For 9 crystals that contain barium, the table gives the band gaps as calculated with HSE06 in VASP 6.6.1. Relaxation of the crystal structures had been done with PBEsol before the present calculations. Mean atomic masses are given by the formula of each crystal and are not calculated results.

\begin{tabular}{lrr}
\hline
crystal & mean atomic mass (u) & band gap (eV) \\
\hline
BaTe3 (P-42\_1m) & 130 & 1.193 \\
Ba2TeSe (P4/mmm) & 120 & 2.436 \\
BaAl2Te4 (I422) & 100 & 2.106 \\
BaMg2SbAs (C2/m) & 77 & 1.467 \\
Ba2TaBiO6 (R-3) & 76 & 3.557 \\
Ba2YNbO6 (Fm-3m) & 55 & 4.457 \\
BaSrHfTiO6 (I-4) & 55 & 4.132 \\
BaSc2ZrO6 (P2\_1/c) & 41 & 4.701 \\
BaMgZrTiO6 (F-43m) & 40 & 2.837 \\
\hline
\end{tabular}

The mean atomic mass and the band gap mostly move in opposite directions: crystals with a higher mean atomic mass usually show a smaller band gap. Compare Ba2YNbO6 and BaMgZrTiO6: the first has the higher mean atomic mass, 55 u against 40 u, but its band gap is larger, 4.457 eV against 2.837 eV. BaMg2SbAs and Ba2TaBiO6 have nearly the same mean atomic mass, 77 u and 76 u, but clearly different band gap: 1.467 eV against 3.557 eV. No crystal here exceeds BaSc2ZrO6 in band gap, and none falls below BaTe3.